Calculated change in volume per atom and distance to the site's neighbours for point defects in crystals that contain molybdenum

The table summarizes the change in volume per atom and distance to the site's neighbours computed for 15 point defects in crystals that contain molybdenum, using the r2SCAN+D3(BJ) method as implemented in the unnamed plane-wave code.

| crystal | crystal structure | defect | change in volume (%) | mean distance to neighbours (Å) |
|---|---|---|---|---|
| MoTeS | R3m | 8.33% As | -0.486 | 2.536 |
| AlMoB | Cmcm | 10% W | -0.024 | 2.342 |
| MoSe2 | P6_3/mmc | Zr-doped, cell of 24 atoms | 2.014 | 2.619 |
| Mo4Te3S5 | P3m1 | Ta-doped, cell of 48 atoms | 0.024 | 2.731 |
| VMo3Te8 | Pm | P-doped, cell of 24 atoms | -1.591 | 2.358 |
| MoS2 | P6_3/mmc | Cr-doped, cell of 24 atoms | -1.127 | 2.321 |
| W3MoTe4S4 | Pm | Br-doped, cell of 24 atoms | 2.192 | 2.599 |
| NbMo3S8 | P-6m2 | 4.17% P | -0.481 | 2.413 |
| Mo4Se5S3 | Cm | Sb-doped, cell of 24 atoms | 3.756 | 2.631 |
| Mo2Te3Se | P3m1 | As-doped, cell of 24 atoms | -0.857 | 2.529 |
| ZrMoN2 | P-6m2 | O-doped, cell of 36 atoms | 0.293 | 2.326 |
| W3MoS8 | P-6m2 | Sc-doped, cell of 48 atoms | 0.863 | 2.477 |
| MoN | WC type | As-doped, cell of 36 atoms | 3.876 | 2.385 |
| Mo | bcc | Ag-doped, cell of 32 atoms | 0.280 | 2.784 |
| MoTe4Br | P-1 | Sb-doped, cell of 24 atoms | -0.914 | 2.831 |

No clear relation between distance to the site's neighbours and change in volume per atom is apparent in this set. The distances to the site's neighbours range from 2.321 Å for Cr-doped MoS2 to 2.831 Å for Sb-doped MoTe4Br.